**Calculated volume per atom and maximum zone-centre phonon frequency without LO shift of crystals that contain magnesium**

This memo reports the volume per atom and maximum zone-centre phonon frequency without LO shift of 12 crystals that contain magnesium. All values were calculated with PET-OMAD-S using UPET.

| crystal | volume per atom (Å³) | max. phonon at Γ, no LO shift (cm⁻¹) |
|---|---|---|
| Mg2CdWTe6 (I4/m) | 29.3 | 185 |
| BaMgGa3 (I-4m2) | 23.1 | 221 |
| Na4MgAg (I422) | 29.0 | 224 |
| MgS (rock salt) | 17.4 | 250 |
| Mg2ZnHgTe4 (Cm) | 32.3 | 260 |
| CaMg14Ta (P-6m2) | 22.4 | 278 |
| MgHgS2 (P-4m2) | 23.8 | 346 |
| LiMgCdPd (F-43m) | 16.5 | 348 |
| MgZnO2 (P-6m2) | 11.2 | 506 |
| MgHgO2 (R-3m) | 13.3 | 655 |
| Mg2Nb2O7 (C2/m) | 13.5 | 904 |
| MgZnP2C2 (Pmm2) | 16.5 | 1191 |

The largest volume per atom in the table belongs to Mg2ZnHgTe4 (32.3 Å³). The smallest belongs to MgZnO2 (11.2 Å³). In general, crystals with a higher maximum zone-centre phonon frequency without LO shift have a smaller volume per atom, although the relation is not strict. One exception is Mg2ZnHgTe4, compared with BaMgGa3. Although the maximum zone-centre phonon frequency without LO shift of Mg2ZnHgTe4 is higher (260 cm⁻¹ against 221 cm⁻¹), its volume per atom (32.3 Å³) is larger than that of BaMgGa3 (23.1 Å³). The 3 crystals that contain oxygen have a mean volume per atom of 12.7 Å³, compared with 23.4 Å³ for the remaining crystals.